Results for crystals of space group R3 that contain selenium: density, mean nearest-neighbour distance and effective hole mass

Below you find the density, mean nearest-neighbour distance and effective hole mass for 9 crystals of space group R3 that contain selenium. The numbers are calculated values. We used PBEsol in VASP. Unlike the other columns, the mean atomic mass depends only on the formula.

```
crystal      mean atomic mass (u)  density (g/cm³)  mean nearest-neighbour distance (Å)  hole mass (mₑ)
Zn3SeS2                      56.5            4.633                                2.339           0.363
Zn5CdSe4S2                   68.3            5.107                                2.391           0.287
ScAlGa2Se6                   68.5            5.241                                2.535           0.997
Sc2GaInSe6                   74.8            5.265                                2.618           0.763
Cd6TeSe5                     99.7            5.678                                2.650           0.163
NaLiTaNbSe6                  77.8            5.706                                2.522           0.387
Li2TaNbSe6                   76.2            5.886                                2.511           0.452
LuAlGa2Se6                   81.5            6.024                                2.536           0.721
RhIr3Sb4Se4                 123.5           10.424                                2.553           0.368
```

Sort the crystals by the density, and the effective hole mass shows no clear pattern. The mean effective hole mass is 0.827 mₑ for the 3 crystals that contain gallium. It is 0.337 mₑ for all the others. ScAlGa2Se6 has the largest effective hole mass in the table, at 0.997 mₑ. Cd6TeSe5 has the smallest effective hole mass, at 0.163 mₑ.